Calculated formation energy, density and mean nearest-neighbour distance of crystals of space group P6_222

Given: the formation energy, density and mean nearest-neighbour distance of 10 crystals of space group P6_222, as calculated with r2SCAN in the unnamed plane-wave code.

```
crystal,formation energy (eV/atom),density (g/cm³),mean nearest-neighbour distance (Å)
SrPt2Si,-1.061,10.364,2.555
MoSi2,-0.441,6.332,2.555
WSi2,-0.240,9.961,2.563
NbSi2,-0.538,5.668,2.576
WGe2,0.221,12.090,2.649
NbGe2,-0.330,8.155,2.669
WAs2,0.467,11.404,2.704
TaAl2,-0.075,7.835,2.709
WSn2,0.570,12.001,2.903
Al2Sn,0.280,4.770,2.932
```

The mean nearest-neighbour distance grows at every step along WSi2 2.563 Å, WGe2 2.649 Å, WSn2 2.903 Å, where one element moves down its group. Where the mean nearest-neighbour distance is larger, the formation energy tends to be higher as well. Compare NbSi2 and MoSi2: NbSi2 has the larger mean nearest-neighbour distance (2.576 Å, 2.555 Å), but the lower formation energy (-0.538 eV/atom, -0.441 eV/atom). Compare SrPt2Si (mean nearest-neighbour distance 2.555 Å, formation energy -1.061 eV/atom) with WSi2 (mean nearest-neighbour distance 2.563 Å, formation energy -0.240 eV/atom): close in mean nearest-neighbour distance, clearly apart in formation energy.